## The calculated electron affinity, ionisation energy and band gap of a set of films with (10-10) faces

What follows is a set of 11 films with (10-10) faces, with the electron affinity, ionisation energy and band gap of each worked out by calculation with LDA in GPAW. The crystal structures had already been relaxed with PBEsol before these calculations were made.

| crystal | crystal structure | film | electron affinity (eV) | ionisation energy (eV) | band gap (eV) |
|---|---|---|---|---|---|
| Mg4CdO5(10-10) | – | 14 Å, Cd at the surface | 4.406 | 5.83 | 1.43 |
| GaN(10-10) | wurtzite | 11.0 Å | 4.330 | 6.06 | 1.73 |
| Al3GaIn2N6(10-10) | – | 9 Å, In at the surface | 4.316 | 5.51 | 1.19 |
| MgO(10-10) | wurtzite | 11.4 Å | 2.909 | 5.77 | 2.86 |
| InN(10-10) | – | 12 Å, In at the surface | 5.252 | 5.53 | 0.28 |
| Ca2HN(10-10) | P-3m1 | 9.0 Å | 1.502 | 2.75 | 1.25 |
| CdTe(10-10) | wurtzite | 7.9 Å | 4.206 | 5.49 | 1.28 |
| SiC(10-10) | P6_3mc | 10.7 Å, H-capped | 2.644 | 5.15 | 2.50 |
| Al4As3N(10-10) | – | 14 Å, N at the surface | 4.177 | 5.00 | 0.82 |
| Al4SbAs3(10-10) | – | 14 Å, Sb at the surface | 3.864 | 4.48 | 0.62 |
| Al2Ga2In2As3P3(10-10) | – | 7 Å, P at the surface | 4.303 | 5.47 | 1.17 |

Where the ionisation energy is higher, the electron affinity is usually larger as well. One pair that breaks the pattern is MgO(10-10) and Al2Ga2In2As3P3(10-10). Although MgO(10-10) has a higher ionisation energy (5.77 eV, compared with 5.47 eV for Al2Ga2In2As3P3(10-10)), its electron affinity is smaller (2.909 eV, compared with 4.303 eV). No crystal in the table has an ionisation energy above that of GaN(10-10), which comes to 6.06 eV, and none falls below that of Ca2HN(10-10), at 2.75 eV.